**Crystals of space group P4mm that contain oxygen: band gaps**

We run GPAW with PBE0@PBE on 6 crystals of space group P4mm that contain oxygen and report their calculated band gaps in the table. The structures come from a prior relaxation with rVV10. The formula alone fixes the mean atomic mass, so the calculations do not affect it.

| crystal | band gap (eV) | mean atomic mass (u) |
|---|---|---|
| CdSn3O4 | 1.82 | 66.57 |
| CdSnO2 | 2.10 | 65.78 |
| GeSnO2 | 2.22 | 55.83 |
| MgSn3O4 | 2.56 | 55.55 |
| ZnSnO2 | 2.96 | 54.02 |
| MgSnO2 | 3.16 | 43.75 |

The band gap reaches its maximum for MgSnO2 (3.16 eV) and its minimum for CdSn3O4 (1.82 eV). Ranked by the mean atomic mass, the crystals stand in precisely the opposite order to their ranking by the band gap.